This table holds calculated values of change in volume per atom and distance to the site's neighbours for 9 aluminium-doped crystals that contain silicon. The calculations used PBE and were run in the unnamed plane-wave code.

| crystal | crystal structure | defect | change in volume (%) | mean distance to neighbours (Å) |
|---|---|---|---|---|
| WSiC2 | P3m1 | Al-doped, cell of 48 atoms | 0.7 | 2.017 |
| Si7Sn | Pmm2 | Al-doped, cell of 32 atoms | −1.2 | 2.451 |
| SiGe | P-6m2 | Al-doped, cell of 72 atoms | 0.3 | 2.453 |
| SrSi2 | P4_132 | Al-doped, cell of 24 atoms | 0.9 | 2.468 |
| Si3Ge3Sn2 | Cm | Al-doped, cell of 32 atoms | −1.2 | 2.507 |
| Si5Sn3 | R3m | Al-doped, cell of 32 atoms | −1.3 | 2.522 |
| Si5Ge3Sn6 | Cm | Al-doped, cell of 28 atoms | −1.7 | 2.651 |
| ZrTi3Si4 | Cmc2_1 | Al-doped, cell of 32 atoms | 0.8 | 2.656 |
| WSiGe | Cm | Al-doped, cell of 45 atoms | −0.1 | 2.690 |

Of all entries, Al-doped WSiGe has the largest distance to the site's neighbours, 2.690 Å, and Al-doped WSiC2 the smallest, 2.017 Å. In these data, the distance to the site's neighbours does not follow the change in volume per atom in any clear way.